Density and volume per atom of crystals of three elements, computed values

For 13 crystals of three elements, the density and volume per atom given here were obtained from HSE03 calculations carried out with VASP.

| crystal | structure | density (g/cm³) | volume per atom (Å³) |
|---|---|---|---|
| Ca3SiO | Pm-3m | 2.612 | 20.893 |
| Ca3GeO | Pm-3m | 3.285 | 21.119 |
| Sc3AlN4 | Cmmm | 4.248 | 10.645 |
| HfSiS4 | I4_1/amd | 4.484 | 20.663 |
| AlAgS2 | P3m1 | 4.496 | 18.373 |
| CuInS2 | I-42d | 4.652 | 21.638 |
| Sc3GaN4 | Cmmm | 4.946 | 10.938 |
| Sc3InN4 | Cmmm | 5.431 | 11.684 |
| CuBiS2 | I-42d | 5.646 | 24.754 |
| AlAgSe2 | P3m1 | 5.670 | 21.436 |
| AlAgTe2 | P3m1 | 6.012 | 26.932 |
| AlAgO2 | P3m1 | 6.471 | 10.704 |
| HfSiO4 | I4_1/amd | 7.016 | 10.673 |

The density ranges from 2.612 g/cm³ for Ca3SiO up to 7.016 g/cm³ for HfSiO4. The density and the volume per atom show no clear relation to each other in this table. Dividing the mean atomic mass, in u, by the volume per atom, in Å³, and multiplying by 1.6605 yields the density in g/cm³.